## Table of band gaps: crystals that contain sodium

Here we compare 13 crystals that contain sodium by their band gaps. The values are not measured but calculated, with PBE in Quantum ESPRESSO. The geometries were not relaxed with the method used here but beforehand with PBEsol. The mean atomic mass is not a result of the calculations. It follows directly from the chemical formula.

\begin{tabular}{lrrr}
\hline
crystal & structure & band gap (eV) & mean atomic mass (u) \\
\hline
NaLiTaNbO6 & R3 & 3.237 & 40.0 \\
NaAgHgO2 & I4mm & 0.000 & 72.7 \\
NaAgH2O2 & Pma2 & 1.423 & 27.5 \\
NaYBi & I4/mmm & 0.000 & 107.0 \\
RbNa2BiI6 & Fm-3m & 2.405 & 110.2 \\
NaMnP & P4/nmm & 0.000 & 36.3 \\
NaAgAu2O2 & Cmme & 1.012 & 92.8 \\
NaCl & rock salt & 5.200 & 29.2 \\
Na2Te & antifluorite & 2.118 & 57.9 \\
NaMoO3 & R-3c & 0.000 & 33.4 \\
NaCaO2 & P4/mmm & 0.000 & 23.8 \\
Na2Li2SeO & R3m & 1.697 & 25.8 \\
Na3BiO4 & Cmmm & 0.824 & 42.7 \\
\hline
\end{tabular}

The band gap and the mean atomic mass of these crystals do not appear to be related in any clear way.